The table lists the electron affinity, surface energy and minimum direct gap of 6 films with (110) faces. We calculate all values with LDA in Quantum ESPRESSO.

| crystal | crystal structure | film | electron affinity (eV) | surface energy (J/m²) | minimum direct gap (eV) |
|---|---|---|---|---|---|
| Pb2SeS(110) | P4/mmm | 8.9 Å | 3.95 | 0.38 | 0.552 |
| CdTe(110) | zinc blende | 11.4 Å | 4.14 | 0.35 | 1.225 |
| InP(110) | zinc blende | 6.2 Å | 4.92 | 0.84 | 0.986 |
| Cs2NaScF6(110) | Fm-3m | 6.1 Å | 1.99 | 0.47 | 5.972 |
| AlSb(110) | zinc blende | 10.8 Å | 4.57 | 0.71 | 1.163 |
| LiSi2N3(110) | Cmc2_1 | 4.6 Å | 2.25 | 1.98 | 3.471 |

Of all the crystals here, InP(110) shows the largest electron affinity, at 4.92 eV, while Cs2NaScF6(110) shows the smallest electron affinity, at 1.99 eV. Crystals with a larger minimum direct gap tend to have a smaller electron affinity. Compared with Pb2SeS(110), AlSb(110) goes against the trend. It has a larger minimum direct gap, 1.163 eV instead of 0.552 eV, and still its electron affinity of 4.57 eV is larger than the 3.95 eV of Pb2SeS(110).